We calculate the Fermi velocity and density of states near the Fermi level of 12 crystals of space group P-3m1. We use LDA and run the calculations in VASP 6.6.1. The table below shows the results. We take the structures as relaxed with PBE. The column of mean atomic mass needs no calculation. The formula determines it.

```
crystal  mean Fermi velocity (×10⁵ m/s)  mean atomic mass (u)  DOS within 0.2 eV of the Fermi level (states/eV per atom)
VMnBi2                            2.231                130.96                                                       1.09
NiPtTe2                           5.174                127.24                                                       0.64
CuAuSn2                          11.177                124.48                                                       0.33
HfWN2                             4.092                 97.59                                                       0.23
VMnSb2                            1.922                 87.35                                                       1.03
TaMoN2                            6.122                 76.23                                                       0.40
SnP                               4.663                 74.84                                                       0.18
CoNiAs2                           4.370                 66.87                                                       0.68
HfCrN2                            2.907                 64.62                                                       0.42
VMnAs2                            2.472                 63.93                                                       0.86
TiMoN2                            3.567                 42.96                                                       0.29
VMnP2                             2.336                 41.96                                                       0.83
```

As a rule, a higher Fermi velocity comes with a lower density of states near the Fermi level. The rule is a tendency, not a law. TiMoN2 has a Fermi velocity of 3.567 ×10⁵ m/s and a density of states near the Fermi level of 0.29 states/eV per atom. NiPtTe2 has a higher Fermi velocity, 5.174 ×10⁵ m/s. Its density of states near the Fermi level, 0.64 states/eV per atom, is nonetheless higher. This pair goes against the trend. The Fermi velocity ranges from 1.922 ×10⁵ m/s for VMnSb2 to 11.177 ×10⁵ m/s for CuAuSn2.